Here you find calculated mean nearest-neighbour distance and density for 12 crystals of three elements. The method is SevenNet-l3i5+D3(BJ), and the program is SevenNet. The mean atomic mass does not come from the calculations. You can get it from the formula alone.

| crystal | structure | mean nearest-neighbour distance (Å) | density (g/cm³) | mean atomic mass (u) |
|---|---|---|---|---|
| ZrTiO4 | Pmma | 1.995 | 4.297 | 33.8 |
| NaZnP | P4/nmm | 2.627 | 3.653 | 39.8 |
| ScInN2 | R-3m | 2.281 | 6.484 | 46.9 |
| LiTaO3 | Cmcm | 1.911 | 5.520 | 47.2 |
| MgHfO3 | P4mm | 2.017 | 6.105 | 50.2 |
| AlIn3N4 | Pm | 2.027 | 6.205 | 53.4 |
| AlGa2As3 | I-4m2 | 2.458 | 4.714 | 65.2 |
| BaTa2O6 | Pbam | 2.028 | 7.822 | 66.1 |
| SnSeS | C2/m | 2.630 | 5.208 | 76.6 |
| BiOF | Fddd | 2.325 | 8.691 | 81.3 |
| BiSI | Pnma | 2.833 | 6.851 | 122.6 |
| Bi2Te2S | R3m | 2.976 | 7.768 | 141.0 |

Crystals with a higher mean atomic mass tend to have a larger mean nearest-neighbour distance as well. Take AlIn3N4 and NaZnP. The mean atomic mass of AlIn3N4 is higher (53.4 u vs. 39.8 u), but its mean nearest-neighbour distance is smaller (2.027 Å vs. 2.627 Å). This goes against the trend. Compare MgHfO3 with ScInN2 as well. The mean atomic mass is 50.2 u for MgHfO3 and 46.9 u for ScInN2. So MgHfO3 has the higher mean atomic mass. But the mean nearest-neighbour distance of MgHfO3 (2.017 Å) is smaller than that of ScInN2 (2.281 Å). This is a further exception.